Calculated band gaps for crystals that contain gold

Calculated with HSE06 in the unnamed code: band gaps for 10 crystals that contain gold. The input structures are PBEsol relaxed structures. Mean atomic mass is not a calculated result. It follows from the formula. Whether each crystal can be made is not shown by calculations of this kind, and some are known only on paper.

| crystal | mean atomic mass (u) | band gap (eV) |
|---|---|---|
| Nb2Au3 (I4/mmm) | 155.34 | 0.000 |
| KAuRe2O8 (I-4) | 61.37 | 2.806 |
| Au3Sb (Pmmn) | 178.17 | 0.000 |
| YAuO2 (R-3m) | 79.47 | 3.551 |
| In2AuCl3 (P-3m1) | 88.83 | 1.789 |
| TlAuS2 (P6_3/mmc) | 116.37 | 0.000 |
| Au2Sn (I4/mcm) | 170.88 | 0.000 |
| Sc2AgAuO4 (P-6m2) | 57.34 | 2.725 |
| Cr4InAuSe8 (F-43m) | 82.25 | 0.247 |
| InAu2 (I4/mcm) | 169.59 | 0.000 |

The 3 crystals that contain oxygen have a mean band gap of 3.027 eV, the rest 0.291 eV. A higher mean atomic mass generally goes with a smaller band gap here, though not in every case. Compare YAuO2 and Sc2AgAuO4. YAuO2 has a higher mean atomic mass (79.47 u vs 57.34 u), but its band gap is larger: 3.551 eV vs 2.725 eV.